Ionisation energy, band gap and electron affinity for a set of films with (10-10) faces that contain tellurium

Using PBEsol in GPAW 26.7.0, I worked out the ionisation energy, band gap and electron affinity for 6 films with (10-10) faces that contain tellurium, and these calculated values make up the table below. The geometries come from an earlier relaxation with PBE.

```
crystal,crystal structure,film,ionisation energy (eV),band gap (eV),electron affinity (eV)
Zn4TeS3(10-10),–,"13 Å, Te at the surface",4.486,0.73,3.76
Cd3Te2S(10-10),–,"12 Å, S at the surface",5.670,0.95,4.72
Cd3Te2Se(10-10),–,"12 Å, Se at the surface",5.638,1.08,4.55
CdTe(10-10),wurtzite,12.1 Å,5.372,1.20,4.17
BeTe(10-10),wurtzite,13.8 Å,5.238,1.94,3.29
MgTe(10-10),wurtzite,4.0 Å,5.881,2.92,2.96
```

The electron affinity is largest for Cd3Te2S(10-10), at 4.72 eV, and smallest for MgTe(10-10), at 2.96 eV. The data suggest that the electron affinity tends to decrease as the band gap increases, even if not every crystal follows this.

One exception concerns Cd3Te2Se(10-10) and Zn4TeS3(10-10). The band gap is larger for Cd3Te2Se(10-10) (1.08 eV) than for Zn4TeS3(10-10) (0.73 eV), while the electron affinity of Cd3Te2Se(10-10), at 4.55 eV, is larger than that of Zn4TeS3(10-10), at 3.76 eV. The 3 crystals that contain cadmium have a mean electron affinity of 4.48 eV, whereas the others have a mean of 3.34 eV.